**Calculated band gap and mean nearest-neighbour distance for crystals of space group R-3m**

This table contains calculated values of the band gap and mean nearest-neighbour distance for 8 crystals of space group R-3m. The calculations were made with PBE in ABINIT. The mean atomic mass column follows directly from the formula, not from the calculations.

| crystal | mean atomic mass (u) | band gap (eV) | mean nearest-neighbour distance (Å) |
|---|---|---|---|
| B6P | 13.7 | 2.48 | 1.769 |
| B6As | 20.0 | 2.65 | 1.790 |
| B6Sb | 26.7 | 2.00 | 1.818 |
| InAlN2 | 42.5 | 1.68 | 2.158 |
| KYO2 | 40.0 | 4.03 | 2.443 |
| CaZrAs2 | 70.3 | 0.00 | 2.808 |
| Sb | 121.8 | 0.00 | 2.951 |
| SnPbTe2 | 145.3 | 0.44 | 3.229 |

A mean nearest-neighbour distance of 3.229 Å is calculated for SnPbTe2, the largest value in the table. The smallest, 1.769 Å, belongs to B6P. Crystals with a larger mean nearest-neighbour distance tend to have a higher mean atomic mass as well. This does not hold for KYO2 and InAlN2. The mean nearest-neighbour distance of KYO2 is larger, 2.443 Å against 2.158 Å, while its mean atomic mass is lower, 40.0 u against 42.5 u. Replacing one element by the next in its group gives the series B6P 1.769 Å, B6As 1.790 Å, B6Sb 1.818 Å. The mean nearest-neighbour distance increases throughout.